I calculated the formation energy and band gap of 9 crystals of space group P3m1 that contain sulfur with PBEsol. The program used was Quantum ESPRESSO. The results are collected in the table.

\begin{tabular}{lrr}
\hline
crystal & formation energy (eV/atom) & band gap (eV) \\
\hline
Ba2NiPtS6 & -1.019 & 0.0 \\
Cd2HgS3 & -0.477 & 0.3 \\
CaBeSeS & -1.062 & 1.6 \\
Zn2CdSeS2 & -0.684 & 1.1 \\
K3NaTeSO8 & -1.632 & 2.6 \\
ZnPb3Se2S2 & -0.392 & 0.8 \\
Hg8SeS7 & -0.177 & 0.0 \\
MgHg2SeS2 & -0.559 & 0.0 \\
Cu6SeS5 & -0.220 & 0.0 \\
\hline
\end{tabular}

- Among these crystals, the formation energy is highest for Hg8SeS7, with -0.177 eV/atom. It is lowest for K3NaTeSO8, with -1.632 eV/atom.
- In most cases, a larger band gap goes with a lower formation energy.
- One exception can be seen when ZnPb3Se2S2 is compared with Ba2NiPtS6. ZnPb3Se2S2 has the larger band gap, 0.8 eV against 0.0 eV. But its formation energy is higher, -0.392 eV/atom against -1.019 eV/atom.
- Of the crystals in the table, 6 contain selenium. Their mean formation energy is -0.516 eV/atom. The mean formation energy of all others is -1.043 eV/atom.